## Work function and mean nearest-neighbour distance of single layers: Calculated Values

For 9 single layers, the work function and mean nearest-neighbour distance were calculated with PBE using GPAW, and the table gives the results.

<table>
<tr><th>crystal</th><th>work function (eV)</th><th>mean nearest-neighbour distance (Å)</th></tr>
<tr><td>CoSe2</td><td>5.4</td><td>2.3750</td></tr>
<tr><td>HfVS4</td><td>5.9</td><td>2.4156</td></tr>
<tr><td>Nb2Mo2Se3S5</td><td>5.8</td><td>2.4623</td></tr>
<tr><td>ZrHfTiSe6</td><td>5.3</td><td>2.6277</td></tr>
<tr><td>HfTeS</td><td>4.9</td><td>2.6831</td></tr>
<tr><td>GeSn2Te2Se4</td><td>5.3</td><td>2.7241</td></tr>
<tr><td>TlGeTe</td><td>5.3</td><td>2.7359</td></tr>
<tr><td>HfBiCl</td><td>3.9</td><td>2.7969</td></tr>
<tr><td>InSb</td><td>4.6</td><td>2.9775</td></tr>
</table>

Where the mean nearest-neighbour distance is larger, the work function is usually smaller. Compare TlGeTe with HfTeS: the mean nearest-neighbour distance is 2.7359 Å against 2.6831 Å, while the work function is 5.3 eV against 4.9 eV, so TlGeTe has the larger work function despite the larger mean nearest-neighbour distance. Of all entries, InSb reaches the largest mean nearest-neighbour distance (2.9775 Å) and CoSe2 the smallest (2.3750 Å).